## Point defects in crystals that contain niobium: density of states near the Fermi level, change in volume per atom and distance to the site's neighbours

For 13 point defects in crystals that contain niobium, density of states near the Fermi level, change in volume per atom and distance to the site's neighbours were calculated with the unnamed plane-wave code at the r2SCAN level, and the results are collected below.

\begin{tabular}{lrrrrr}
\hline
crystal & crystal structure & defect & DOS within 0.4 eV of the Fermi level (states/eV per atom) & change in volume (\%) & mean distance to neighbours (Å) \\
\hline
Ta4Nb4CN3 & P3m1 & W-doped, cell of 48 atoms & 0.40 & -0.29 & 2.15 \\
TaNbP2 & Cm & Ge-doped, cell of 36 atoms & 0.27 & 0.61 & 2.59 \\
Nb2C & CdI2 type & 11.1\% N, −1\% biaxial strain in the (0001) plane & 0.38 & -0.20 & 2.17 \\
Nb & bcc & Si-doped, cell of 32 atoms & 1.24 & -1.16 & 2.83 \\
NbMoN2 & Pmm2 & 12.5\% C & 0.32 & 0.44 & 2.20 \\
Nb3Ir & Pm-3n & Co-doped, cell of 32 atoms & 0.72 & -0.59 & 2.85 \\
TiNbAl6 & Cmmm & 16.7\% Sn & 0.23 & 5.15 & 2.88 \\
Nb2CN & R-3m & 25\% Ti & 0.33 & -2.86 & 2.18 \\
TiNbB2 & Amm2 & Mg-doped, cell of 28 atoms & 0.37 & 0.60 & 2.47 \\
NbAu2 & P6/mmm & 8.33\% Pt & 0.30 & -0.67 & 2.84 \\
NbCr2 & cubic Laves & Hf-doped, cell of 24 atoms & 0.94 & 0.73 & 2.91 \\
Nb4Sn3 & I4/mmm & Al-doped, cell of 35 atoms & 0.53 & -0.84 & 3.14 \\
HfTaNbC3 & I4mm & Sn-doped, cell of 30 atoms & 0.27 & 1.19 & 2.30 \\
\hline
\end{tabular}

At 3.14 Å, the distance to the site's neighbours of Al-doped Nb4Sn3 is the largest in the set, while W-doped Ta4Nb4CN3 comes lowest with 2.15 Å. Here, distance to the site's neighbours seems unrelated to density of states near the Fermi level. Of the crystals listed, 4 contain carbon. Their mean distance to the site's neighbours is 2.20 Å, while the remaining ones average 2.75 Å.